## Table of volume per atom and formation energy for crystals that contain tungsten

The table below lists the volume per atom and formation energy of 10 crystals that contain tungsten, as calculated with MACE-MPA-0 in MACE 0.3.16. The column of mean atomic mass followed from the formula alone and was not part of the calculated results.

| crystal | volume per atom (Å³) | formation energy (eV/atom) | mean atomic mass (u) |
|---|---|---|---|
| Nb2W2C3N (Fmm2) | 10.83 | -0.261 | 75.4 |
| TiW2N3 (P-6m2) | 9.86 | -0.704 | 76.3 |
| TiAl2W3C2 (P-6m2) | 13.39 | -0.245 | 84.7 |
| WSiGe (Fdd2) | 14.20 | -0.067 | 94.9 |
| NbWC (P3m1) | 13.14 | -0.296 | 96.3 |
| WMoN (P2/m) | 11.94 | -0.166 | 97.9 |
| Ru6WMo (P-6m2) | 14.48 | -0.068 | 110.8 |
| WMo3 (R-3m) | 15.76 | 0.001 | 117.9 |
| TiTaW2 (P4mm) | 16.76 | -0.018 | 149.1 |
| NbW3 (Cu3Au type) | 17.35 | 0.442 | 161.1 |

No crystal in the table exceeded NbW3 in volume per atom (17.35 Å³), and none fell below TiW2N3 (9.86 Å³). The table showed a tendency for the volume per atom to be larger in crystals where the formation energy was higher. This tendency did not hold for Nb2W2C3N and NbWC. Although Nb2W2C3N had the higher formation energy (-0.261 eV/atom against -0.296 eV/atom), its volume per atom of 10.83 Å³ was smaller than the 13.14 Å³ of NbWC. Averaged over the 3 crystals that contain nitrogen, the volume per atom was 10.88 Å³, and over the remaining ones 15.01 Å³.